For this sheet I ran MACE-MPA-0 calculations in MACE 0.3.16 on 11 crystals of space group I-4m2. The table gives the resulting mean nearest-neighbour distance and Debye temperature.

```
crystal    mean nearest-neighbour distance (Å)  elastic Debye temperature (K)
Hg3Te2S                                   2.77                            146
Cd3Te2S                                   2.74                            166
FeCoPt2                                   2.67                            333
Zn3Te2S                                   2.55                            229
ZrNiRuSi2                                 2.45                            471
Al3AsP2                                   2.40                            463
AlGa2P3                                   2.38                            423
TiNbCN                                    2.16                            783
AlIn2N3                                   2.05                            443
Si3GeC2                                   1.99                            586
ZrGeO4                                    1.95                            471
```

In this table TiNbCN has the highest Debye temperature, 783 K, and Hg3Te2S the lowest, 146 K. In most cases, the crystal with the higher Debye temperature has the smaller mean nearest-neighbour distance. One counterexample is ZrNiRuSi2 compared with AlIn2N3. Its Debye temperature is higher (471 K versus 443 K), while its mean nearest-neighbour distance is larger (2.45 Å versus 2.05 Å).